Here are volume per atom and effective electron mass for 8 crystals of space group R-3m. None of these are measured. They were calculated with vdW-DF-cx in VASP.

```
crystal  volume per atom (Å³)  electron mass (mₑ)
LiSbTe2                 27.68                 0.1
Hf5SiN8                 12.29                 0.3
InCuO2                  13.78                 0.5
Li2HCl                  13.25                 0.5
CuRhO2                  11.63                 0.5
ScAuO2                  13.68                 0.6
ZrNCl                   17.34                 0.9
KN3                     20.38                 1.1
```

Knowing the effective electron mass of a crystal here does not help to guess its volume per atom. Consider the 3 crystals that contain oxygen. On average their volume per atom is 13.03 Å³. The remaining crystals average 18.19 Å³.